**Calculated mean nearest-neighbour distance and elastic constant C13 for crystals of space group I4/mmm**

Here are 10 crystals of space group I4/mmm together with their mean nearest-neighbour distance and elastic constant C13. These values are calculated, not measured: the method is MACE-MPA-0, and the program is MACE.

```
crystal	mean nearest-neighbour distance (Å)	C13 (GPa)
Co3Ag	2.62	138
Si2Bi2O	2.15	27
Ni3Ru4	2.59	193
LiPt8	2.72	186
Co3Pd2	2.56	144
CuPt8	2.74	213
Ti2NbN3	2.09	115
ZrTi2Si2	2.53	94
Co4Rh	2.49	181
TaW3Si8	2.62	151
```

Comparing the columns, crystals with a higher elastic constant C13 mostly have a larger mean nearest-neighbour distance as well. Compare Co4Rh and Co3Ag. Co4Rh has the higher elastic constant C13, 181 GPa against 138 GPa. But its mean nearest-neighbour distance, 2.49 Å, is smaller than the 2.62 Å of Co3Ag.